### Sheets that contain mercury: ionisation energy, electron affinity and minimum direct gap

We consider 10 sheets that contain mercury. Their ionisation energy, electron affinity and minimum direct gap, given in the table, are results of PBEsol calculations carried out in Quantum ESPRESSO.

```
crystal   ionisation energy (eV)  electron affinity (eV)  minimum direct gap (eV)
HgCl2                        7.6                   5.132                     2.46
HgSbSe2S                     5.8                   5.053                     0.77
HgGeCl6                      7.4                   4.965                     2.47
CdHgCl4                      7.6                   4.856                     2.71
HgPbBr4                      6.8                   4.796                     2.27
ZnHgBr4                      6.7                   4.780                     2.04
MgHgCl4                      7.5                   4.748                     2.78
CdHgBr4                      6.9                   4.720                     2.21
HgBiSe2S                     5.2                   4.534                     0.84
HgPSe2S                      5.8                   4.398                     1.44
```

The largest minimum direct gap in the table belongs to MgHgCl4 (2.78 eV), the smallest to HgSbSe2S (0.77 eV). On the whole, crystals with a larger minimum direct gap also have a higher ionisation energy.

One exception is MgHgCl4. Its minimum direct gap of 2.78 eV exceeds the 2.46 eV of HgCl2, while its ionisation energy, at 7.5 eV, is lower than that of HgCl2, at 7.6 eV. If we separate the 3 crystals that contain sulfur from the rest, we find a mean minimum direct gap of 1.02 eV for them and of 2.42 eV for the others.